## A table of calculated minimum direct gaps for crystals that contain sulfur

For 13 crystals that contain sulfur, the minimum direct gaps were computed at the r2SCANh level with VASP. The values are given in the table. Structural relaxation had been performed beforehand with PBE. The mean atomic mass in the table was obtained directly from the formula and not from the calculations.

| crystal | minimum direct gap (eV) | mean atomic mass (u) |
|---|---|---|
| Y4Sb2S3 (P-43m) | 0.59 | 77.26 |
| MgSn2Se2S (P-3m1) | 0.60 | 75.29 |
| Pb2SeS (C2/m) | 1.10 | 131.36 |
| Pb2SeS (R-3m) | 1.13 | 131.36 |
| MgPb2Se2S (P-3m1) | 1.44 | 104.78 |
| Nb2Pd3S8 (Pbam) | 1.51 | 58.58 |
| In2S3 (Imm2) | 1.86 | 65.16 |
| TiP2S6 (Fdd2) | 2.35 | 33.58 |
| ScCuS2 (P3m1) | 2.48 | 43.16 |
| Sc2PbS4 (Pnma) | 2.71 | 60.76 |
| MgZnSeS (Pmm2) | 3.14 | 50.18 |
| HgSO4 (F-43m) | 3.17 | 49.44 |
| ZnSO4 (F-43m) | 5.92 | 26.91 |

Of the crystals listed, ZnSO4 had the largest minimum direct gap (5.92 eV) and Y4Sb2S3 the smallest (0.59 eV). The data showed a general tendency for the mean atomic mass to be lower where the minimum direct gap was larger. The tendency did not hold for MgZnSeS compared with TiP2S6: with a larger minimum direct gap (3.14 eV against 2.35 eV), MgZnSeS had a higher mean atomic mass, 50.18 u against 33.58 u.